Exercise: volume per atom and density across crystals of four elements

In this exercise we work with 9 crystals of four elements, whose volume per atom and density were computed at the PBEsol level in VASP 6.6.1. Mean atomic masses need no calculation of this kind, since they follow from the formula.

```
crystal              mean atomic mass (u)  volume per atom (Å³)  density (g/cm³)
Na2Li2AsBr (R3m)                    35.78                25.236             2.35
Mg3TeSeS (P3m1)                     51.92                27.076             3.18
Zn2GaAgS4 (I-4)                     54.57                20.058             4.52
NaLiTa2S6 (Cmmm)                    58.42                19.655             4.94
HgPb5TeSe5 (P3m1)                  146.59                34.807             6.99
Ce4MnFe3Si4 (P-4m2)                 74.61                17.564             7.05
In2NiCu2Ag3 (R3m)                   92.38                15.576             9.85
TaW3Mo2N6 (P3m1)                    84.03                10.145            13.76
Hf2TaCN2 (Pm)                       96.33                11.251            14.22
```

At the top of the range stands HgPb5TeSe5, with a volume per atom of 34.807 Å³. At the bottom stands TaW3Mo2N6, with 10.145 Å³. As a rule, though not without exceptions, a higher density goes with a smaller volume per atom in this table. Against the tendency, HgPb5TeSe5 combines a higher density than Na2Li2AsBr (6.99 g/cm³ against 2.35 g/cm³) with a volume per atom that is larger (34.807 Å³ against 25.236 Å³). The heavier atoms of HgPb5TeSe5 explain the result: their mean mass is 146.59 u, compared with 35.78 u for Na2Li2AsBr. Density being mean atomic mass over volume per atom, HgPb5TeSe5 ends up denser although each atom takes up more room.

These calculations say nothing about whether each crystal can be made, and some are known only on paper.